Below are the minimum direct gaps for 15 crystals of space group C222, calculated with HSE06@PBE as implemented in GPAW 26.7.0. These calculations start from structures that had already been relaxed with r2SCAN. The mean atomic mass column comes straight from the chemical formula rather than from the calculations.

| crystal | minimum direct gap (eV) | mean atomic mass (u) |
|---|---|---|
| ZrSi2O6 | 7.013 | 27.04 |
| ZnBe2H6 | 6.953 | 9.94 |
| ZnBe2Cl6 | 6.291 | 32.90 |
| Zr3HfO8 | 5.992 | 48.35 |
| Si2SnO6 | 5.208 | 30.10 |
| Al5InP6 | 2.344 | 36.30 |
| AlGa5P6 | 2.294 | 46.79 |
| GePb2O6 | 2.225 | 64.78 |
| Mg3Te2Se | 1.930 | 67.85 |
| Zn6Te4SeS | 1.897 | 84.48 |
| MgZnCd3Te4Se | 1.664 | 101.63 |
| ZnBeCd3Te4Se | 1.641 | 100.10 |
| Zr3HfS8 | 1.415 | 59.05 |
| ZnCd3PbTe4Se | 1.245 | 119.92 |
| Zn3Te2Se | 1.147 | 88.39 |

- The minimum direct gap is largest for ZrSi2O6, at 7.013 eV, and smallest for Zn3Te2Se, at 1.147 eV.
- There is a general tendency for the minimum direct gap to be smaller where the mean atomic mass is higher, with some exceptions.
- This does not hold for Zn6Te4SeS and Zr3HfS8: the mean atomic mass of Zn6Te4SeS is higher (84.48 u compared with 59.05 u), but its minimum direct gap is larger, 1.897 eV against 1.415 eV.
- Zr3HfO8 and Al5InP6 also go against the trend: Zr3HfO8 has the higher mean atomic mass (48.35 u against 36.30 u), yet its minimum direct gap is larger, at 5.992 eV compared with 2.344 eV for Al5InP6.
- Splitting the table, the 6 crystals that contain selenium come to a mean minimum direct gap of 1.587 eV, and the others to 4.415 eV.